The table below holds the ionisation energy, band gap and electron affinity for 15 films that contain silicon. All values are computed with HSE06@PBE in GPAW 26.7.0. The geometries were relaxed with r2SCAN in a separate step before I ran these calculations.

\begin{tabular}{lrrrrr}
\hline
crystal & crystal structure & film & ionisation energy (eV) & band gap (eV) & electron affinity (eV) \\
\hline
Li2SiO3(110) & Cmc2\_1 & 13.7 Å & 8.151 & 6.2 & 1.930 \\
Si2N2O(110) & Cmc2\_1 & 9.4 Å & 7.641 & 5.2 & 2.472 \\
SiGeO4(100) & Cmmm & 12.1 Å & 9.437 & 4.9 & 4.566 \\
SiC(10-10) & wurtzite & 13.4 Å, H-capped & 5.510 & 3.6 & 1.926 \\
NaLiSiH6(110) & F-43m & 10.0 Å & 5.483 & 2.9 & 2.607 \\
Si5Sn(11-20) & P3m1 & 6.0 Å, H-capped & 5.198 & 2.1 & 3.093 \\
Si2SnN4(010) & P2\_1/m & 6.1 Å & 6.702 & 1.8 & 4.884 \\
Si4GeSn(11-20) & P3m1 & 8.1 Å, H-capped & 5.004 & 1.8 & 3.213 \\
Si3Sn(100) & C2/m & 6.6 Å, H-capped & 5.070 & 1.8 & 3.284 \\
Si3As3N(0001) & P6\_3/m & 5.7 Å & 5.737 & 1.6 & 4.149 \\
SiGe4(100) & C2/m & 11.5 Å, H-capped & 4.878 & 1.6 & 3.309 \\
SiGe2(100) & C2/m & 11.9 Å, H-capped & 4.673 & 1.6 & 3.119 \\
Si3Ge(010) & Pmc2\_1 & 13.4 Å, H-capped & 4.735 & 1.3 & 3.411 \\
Si2Ge2H(0001) & – & 13 Å, H-capped, H at the surface & 4.647 & 1.3 & 3.356 \\
BeSiAs2(110) & I-42d & 7.5 Å & 5.577 & 1.2 & 4.415 \\
\hline
\end{tabular}

As a rule, the band gap is larger where the ionisation energy is higher, though not in every case. Against this tendency, the band gap of BeSiAs2(110) (1.2 eV) is smaller than that of Si4GeSn(11-20) (1.8 eV), although BeSiAs2(110) has a higher ionisation energy (5.577 eV against 5.004 eV). The tendency likewise fails for Si3As3N(0001) against Si5Sn(11-20). The ionisation energy is higher for Si3As3N(0001) (5.737 eV) than for Si5Sn(11-20) (5.198 eV), while the band gap is smaller for Si3As3N(0001) (1.6 eV) than for Si5Sn(11-20) (2.1 eV). With ionisation energy values of 5.510 eV and 5.577 eV, SiC(10-10) and BeSiAs2(110) are almost alike in this respect. Their band gap values, 3.6 eV and 1.2 eV, are not. Of all the crystals here, SiGeO4(100) has the highest ionisation energy (9.437 eV) and Si2Ge2H(0001) the lowest ionisation energy (4.647 eV).